How crystals of four elements compare in maximum atomic spin moments

For 7 crystals of four elements, we calculated the maximum atomic spin moments with HSE06, using VASP 6.6.1, and gathered the results in the table. The structures themselves were not relaxed in these calculations. That step had been done earlier with PBEsol. The mean atomic mass is simply worked out from the formula, not calculated like the other properties.

| crystal | max. spin moment of an atom (μB) | mean atomic mass (u) |
|---|---|---|
| KVCuN2 (P-4m2) | 1.09 | 36 |
| Sr2RuSnO6 (P4/mcc) | 1.50 | 49 |
| Cr2InCuSe6 (R3) | 3.12 | 76 |
| Cr2CuTe2S2 (Cm) | 3.22 | 70 |
| SrTiFe2O6 (R3) | 4.11 | 34 |
| NaMnPO4 (Pnma) | 4.61 | 25 |
| MnFeC2O6 (R-3) | 4.62 | 23 |

Of all the crystals here, MnFeC2O6 has the largest maximum atomic spin moment (4.62 μB) and KVCuN2 the smallest (1.09 μB). Crystals with a higher mean atomic mass tend to have a smaller maximum atomic spin moment, though not in every case. The trend does not hold for Cr2InCuSe6 and KVCuN2. With 76 u against 36 u, Cr2InCuSe6 is the one whose mean atomic mass is higher, but its maximum atomic spin moment is larger (3.12 μB against 1.09 μB). On average, the maximum atomic spin moment is 2.48 μB for the 3 crystals that contain copper and 3.71 μB for the others.